The table below lists the density and mean nearest-neighbour distance of 9 crystals that contain lanthanum, all calculated with PET-MAD-S 1.6 in UPET 0.3.1.

```
crystal	structure	density (g/cm³)	mean nearest-neighbour distance (Å)
LaPt2GeAs	Pmm2	11.46	2.666
La3PbC	Pm-3m	7.50	2.817
SrLaCd4	F-43m	7.12	3.203
La5Sb3	P6_3/mcm	6.63	3.259
La4HN3F2	Pm	6.09	2.447
LaScO3	Pnma	5.81	2.156
LaZn3As2P	P-6m2	4.38	2.426
LaScF6	P-3m1	4.16	2.214
La2Be3P4	P-6m2	3.54	2.304
```

Mean nearest-neighbour distance runs from 2.156 Å for LaScO3 up to 3.259 Å for La5Sb3. There is a general tendency in the table for a higher density to go with a larger mean nearest-neighbour distance, although it does not hold for every pair.

It does not hold for LaPt2GeAs against La5Sb3: density 11.46 g/cm³ against 6.63 g/cm³, but mean nearest-neighbour distance 2.666 Å against 3.259 Å, so the mean nearest-neighbour distance of LaPt2GeAs is smaller. The same happens with LaScO3 and La2Be3P4. With 5.81 g/cm³ for LaScO3 against 3.54 g/cm³ for La2Be3P4, LaScO3 has the higher density, and still its mean nearest-neighbour distance (2.156 Å) is smaller than that of La2Be3P4 (2.304 Å).